Density and mean nearest-neighbour distance of crystals that contain niobium

For 6 crystals that contain niobium, the density and mean nearest-neighbour distance were calculated with SIESTA at the WC level and are given in the table. The column of mean atomic mass is derived from the formula of each crystal rather than calculated.

| crystal | density (g/cm³) | mean nearest-neighbour distance (Å) | mean atomic mass (u) |
|---|---|---|---|
| NbCo3 (Cu3Au type) | 9.68 | 2.5383 | 67.43 |
| Nb3Ag (Cmmm) | 9.21 | 2.7709 | 96.65 |
| TiNb7N8 (Cmmm) | 7.99 | 2.1653 | 50.64 |
| Nb2GeSe (Imm2) | 7.93 | 2.6263 | 84.35 |
| TaNbV2Si4 (Pmmm) | 7.12 | 2.5133 | 61.01 |
| SrNbO3 (cubic perovskite) | 5.81 | 2.1804 | 45.70 |

With 2.7709 Å, Nb3Ag has the largest mean nearest-neighbour distance in the table, while TiNb7N8 has the smallest, 2.1653 Å. For most crystals in the table, a higher mean atomic mass corresponds to a larger mean nearest-neighbour distance. TiNb7N8 has a higher mean atomic mass than SrNbO3 (50.64 u against 45.70 u), but its mean nearest-neighbour distance is smaller (2.1653 Å against 2.1804 Å).